**A table of crystals of four elements with bulk modulus and maximum zone-centre phonon frequency without LO shift**

So we have 10 crystals of four elements. For each, the table shows the bulk modulus and maximum zone-centre phonon frequency without LO shift, calculated with rev-vdW-DF2. The code was CP2K.

| crystal | bulk modulus (GPa) | max. phonon at Γ, no LO shift (cm⁻¹) |
|---|---|---|
| ScGeBiTe4 (R3m) | 36.33 | 218.11 |
| K3BaSe2Br (P4/mmm) | 19.68 | 138.54 |
| HfPtSe2S2 (P2/m) | 38.56 | 318.80 |
| CaYSbS (P4/mmm) | 58.67 | 266.52 |
| NbWMo2S8 (Pmm2) | 63.97 | 437.63 |
| PtSnSe2S2 (P2/m) | 40.06 | 298.25 |
| K3BaSe2I (P4/mmm) | 18.72 | 154.23 |
| Ag2PbBiI (P3m1) | 29.51 | 123.12 |
| SrCaAsCl (Pmmm) | 38.84 | 231.14 |
| ScGe2SbTe5 (R3m) | 30.56 | 225.59 |

For the maximum zone-centre phonon frequency without LO shift, the two ends are NbWMo2S8 at 437.63 cm⁻¹ and Ag2PbBiI at 123.12 cm⁻¹. Now compare the maximum zone-centre phonon frequency without LO shift with the bulk modulus. A higher maximum zone-centre phonon frequency without LO shift mostly comes with a higher bulk modulus. But look at HfPtSe2S2 and CaYSbS. HfPtSe2S2 has the higher maximum zone-centre phonon frequency without LO shift, 318.80 cm⁻¹ against 266.52 cm⁻¹. Yet its bulk modulus is lower: 38.56 GPa against 58.67 GPa. Put K3BaSe2I and Ag2PbBiI side by side as well. Maximum zone-centre phonon frequency without LO shift: 154.23 cm⁻¹ for K3BaSe2I, 123.12 cm⁻¹ for Ag2PbBiI. So K3BaSe2I is the one with the higher maximum zone-centre phonon frequency without LO shift. Bulk modulus: 18.72 GPa for K3BaSe2I, 29.51 GPa for Ag2PbBiI. Here the bulk modulus of K3BaSe2I is the lower one. Mean maximum zone-centre phonon frequency without LO shift: 330.30 cm⁻¹ for the 4 crystals that contain sulfur, 181.79 cm⁻¹ for the others.